With PBEsol in Quantum ESPRESSO, the maximum atomic spin moment, lattice parameter a and density were calculated for 14 crystals with the Heusler structure. The table collects the results. Of the listed quantities, only the mean atomic mass is not a calculated result, since the formula fixes it.

```
crystal	max. spin moment of an atom (μB)	a (Å)	density (g/cm³)	mean atomic mass (u)
MnPt2Sb	3.9	6.41	14.3	142
CoAg2Sn	1.4	6.41	9.9	98
ZrCo2Sn	1.1	6.20	9.1	82
HfCo2Sn	1.1	6.17	11.7	104
TiCo2Sn	1.1	6.01	8.7	71
MnNi2Sn	3.4	5.96	9.1	73
TaMn2Al	1.1	5.92	10.2	79
FeNi2Sb	2.8	5.92	9.4	74
CoNi2Sn	1.5	5.86	9.7	74
AlNi2Ru	0.5	5.77	8.5	61
MnGaCo2	2.6	5.63	9.0	61
Co2NiGe	1.1	5.59	9.5	62
BeFeCo2	2.5	5.39	7.8	46
MnAlRu2	2.4	4.18	9.2	71
```

Of all entries, MnPt2Sb has the largest maximum atomic spin moment (3.9 μB) and AlNi2Ru the smallest (0.5 μB). In this table, density and maximum atomic spin moment show no clear relation.